## Table of mean nearest-neighbour distance, bulk modulus and shear modulus for crystals of three elements

The table lists the mean nearest-neighbour distance, bulk modulus and shear modulus of 10 crystals of three elements, calculated with HSEsol in the unnamed plane-wave code.

```
crystal	structure	mean nearest-neighbour distance (Å)	bulk modulus (GPa)	shear modulus (GPa)
SrNiBr6	R-3m	2.4511	12	6.5
SrNiCl6	R-3m	2.2885	14	8.1
SrNiF6	R-3m	1.8597	64	26.6
HfZn3Ga3	R-3m	2.7434	90	54.0
CuPd2Sn	P4/mmm	2.7444	167	56.1
Y3ZnN	Pm-3m	2.5615	90	69.7
NiPd2Sn	P4/mmm	2.7314	188	74.0
CrMoP2	P-6m2	2.3372	244	177.4
ZrNbC2	P-3m1	2.2606	293	221.8
ZrTaC2	P-3m1	2.2557	302	225.8
```

No systematic dependence of the mean nearest-neighbour distance on the shear modulus is apparent. CuPd2Sn has the largest mean nearest-neighbour distance in the table (2.7444 Å), and SrNiF6 has the smallest mean nearest-neighbour distance (1.8597 Å).